A table of computed density of states near the Fermi level, maximum atomic spin moment and distance to the site's neighbours for point defects in crystals that contain indium

Using PBEsol in the unnamed code, we computed the density of states near the Fermi level, maximum atomic spin moment and distance to the site's neighbours of 9 point defects in crystals that contain indium. The table summarizes these results.

| crystal | crystal structure | defect | DOS within 0.4 eV of the Fermi level (states/eV per atom) | max. spin moment of an atom (μB) | mean distance to neighbours (Å) |
|---|---|---|---|---|---|
| In | I4/mmm | 3.12% Gd | 0.5 | 7.1 | 3.30 |
| In3Ag | P6_3/mmc | Mn-doped, cell of 24 atoms | 0.5 | 3.7 | 2.85 |
| InNi | CsCl type | 25% Co | 0.6 | 0.9 | 2.68 |
| InAgSe2 | P4/nmm | Mn-doped, cell of 32 atoms | 0.3 | 3.8 | 2.64 |
| In2Ni6BiSb | Pmm2 | 16.7% Mn | 0.7 | 2.3 | 2.62 |
| Cr4InCuSe8 | F-43m | Cl-doped, cell of 28 atoms | 0.3 | 3.0 | 2.61 |
| InNi3 | Cu3Au type | Sb-doped, cell of 32 atoms | 1.1 | 0.2 | 2.59 |
| In2Ni3Se2 | R-3m | Fe-doped, cell of 28 atoms | 0.5 | 1.7 | 2.27 |
| Ti5In2CoN2 | I4/mmm | 5% Zr | 1.0 | 0.5 | 2.19 |

A higher density of states near the Fermi level usually goes with a smaller maximum atomic spin moment in this set. In with 3.12% Gd and Cl-doped Cr4InCuSe8 run against this trend. In with 3.12% Gd has the higher density of states near the Fermi level (0.5 states/eV per atom against 0.3 states/eV per atom). Yet its maximum atomic spin moment is larger (7.1 μB against 3.0 μB). The mean maximum atomic spin moment is 1.3 μB over the 4 crystals that contain nickel. It is 3.6 μB over the remaining crystals.